Results for chlorine-doped crystals: distance to the site's neighbours, maximum gap near the Fermi level and change in volume per atom

This table gives the distance to the site's neighbours, maximum gap near the Fermi level and change in volume per atom of 13 chlorine-doped crystals. All values were calculated with PBEsol using VASP 6.6.1.

```
crystal      crystal structure                                                               defect  mean distance to neighbours (Å)  max. gap near the Fermi level (eV)  change in volume (%)
ZnSiO3                    Imm2                                           Cl-doped, cell of 30 atoms                            2.121                                1.88                   7.2
TiO2                  P4_2/mnm                                           Cl-doped, cell of 24 atoms                            2.369                                1.91                   4.7
Na2Zn2O3              P4_32_12                                           Cl-doped, cell of 28 atoms                            2.370                                1.17                   6.9
Mg2ZnO3                   Immm                                           Cl-doped, cell of 30 atoms                            2.400                                2.52                   6.9
SnO2                  P4_2/mnm  Cl-doped, −0.8% biaxial strain in the (001) plane, cell of 24 atoms                            2.422                                0.54                   3.9
Ba2ScTaO6                 Pmm2                                           Cl-doped, cell of 40 atoms                            2.458                                1.49                   2.8
LaTaO4                  Cmc2_1                                           Cl-doped, cell of 24 atoms                            2.494                                3.13                   4.5
Zn3CdTe2Se2                 Pm                                           Cl-doped, cell of 32 atoms                            2.696                                0.48                   1.4
MnSe                 rock salt                                           Cl-doped, cell of 28 atoms                            2.805                                0.53                  -0.5
Mg3ZnTe2S2                Cmm2                                           Cl-doped, cell of 32 atoms                            2.827                                1.45                   1.7
MgZnTe2                   P3m1                                           Cl-doped, cell of 36 atoms                            2.863                                1.28                   0.1
KNaI2                     R-3m                                           Cl-doped, cell of 28 atoms                            3.123                                3.67                  -2.2
PbTe                 rock salt                                           Cl-doped, cell of 32 atoms                            3.249                                0.22                  -0.5
```

I obtain the largest change in volume per atom for Cl-doped ZnSiO3, with 7.2 %, and the smallest for Cl-doped KNaI2, with -2.2 %. In general, the distance to the site's neighbours is smaller where the change in volume per atom is larger, though not in every case. The tendency does not hold for Cl-doped Mg2ZnO3 and Cl-doped TiO2. The change in volume per atom of Cl-doped Mg2ZnO3 is larger (6.9 %, against 4.7 % for Cl-doped TiO2). Its distance to the site's neighbours is larger (2.400 Å, against 2.369 Å). The 7 crystals that contain oxygen have a mean change in volume per atom of 5.3 %, compared with 0.0 % for the others.